Electron affinity, surface energy relative to the bulk and H2, minimum direct gap and ionisation energy across a set of films with (010) faces that contain tin

For 6 films with (010) faces that contain tin, the electron affinity, surface energy relative to the bulk and H2, minimum direct gap and ionisation energy were calculated with PBEsol using GPAW 26.7.0, and the results are collected in the following table.

| crystal | crystal structure | film | electron affinity (eV) | surface energy against bulk and H2 (J/m²) | minimum direct gap (eV) | ionisation energy (eV) |
|---|---|---|---|---|---|---|
| SiSn(010) | Amm2 | 12.7 Å, H-capped | 3.626 | 0.361 | 0.8 | 4.5 |
| Si3Sn(010) | Fmm2 | 14.4 Å, H-capped | 3.934 | 0.313 | 0.6 | 4.4 |
| Si2Ge3Sn(010) | Imm2 | 6.1 Å, H-capped | 3.354 | 0.265 | 1.0 | 4.3 |
| Si4GeSn(010) | Imm2 | 8.0 Å, H-capped | 3.669 | 0.221 | 0.8 | 4.5 |
| Si5Sn(010) | Imm2 | 11.9 Å, H-capped | 3.767 | 0.187 | 0.5 | 4.3 |
| Ge2SnC3(010) | Imm2 | 20.0 Å, H-capped | 2.784 | −0.248 | 1.5 | 4.2 |

In these crystals, a higher ionisation energy generally goes along with a higher surface energy relative to the bulk and H2. The trend does not hold for every pair. For Si4GeSn(010) the ionisation energy is 4.5 eV, higher than the 4.4 eV of Si3Sn(010), but the surface energy relative to the bulk and H2 of Si4GeSn(010) is 0.221 J/m², which is lower than the 0.313 J/m² found for Si3Sn(010).